For 10 films that contain molybdenum, the mean nearest-neighbour distance and surface energy were calculated with PET-OMat-S in UPET. The values are collected in the following table.

| crystal | crystal structure | film | mean nearest-neighbour distance (Å) | surface energy (J/m²) |
|---|---|---|---|---|
| WMo8(100) | I4/mmm | 9.4 Å | 2.6406 | 3.15 |
| WMo(010) | Cmmm | 11.1 Å | 2.6873 | 3.01 |
| W3Mo(010) | Cmmm | 4.5 Å | 2.5933 | 2.93 |
| TaWMo3(010) | Cm | 4.5 Å | 2.5337 | 2.74 |
| Ta2WMo2(010) | Fmmm | 9.1 Å | 2.7139 | 2.67 |
| WMoSi4(010) | P2_1/m | 6.8 Å | 2.5614 | 2.05 |
| Mo2N(10-11) | R-3m | 4.9 Å | 2.0499 | 1.96 |
| MoSi2(0001) | P6_222 | 8.8 Å | 2.5123 | 1.71 |
| MoSi2C3(010) | Imm2 | 9.7 Å | 1.8446 | 1.61 |
| AlWMo2N4(010) | Cm | 6.2 Å | 1.9121 | 1.21 |

Crystals with a larger mean nearest-neighbour distance tend to have a higher surface energy as well. The comparison of Ta2WMo2(010) with WMo8(100) departs from the trend: the mean nearest-neighbour distance is 2.7139 Å for Ta2WMo2(010) and 2.6406 Å for WMo8(100), but the surface energy is 2.67 J/m² and 3.15 J/m², so Ta2WMo2(010) has the lower value.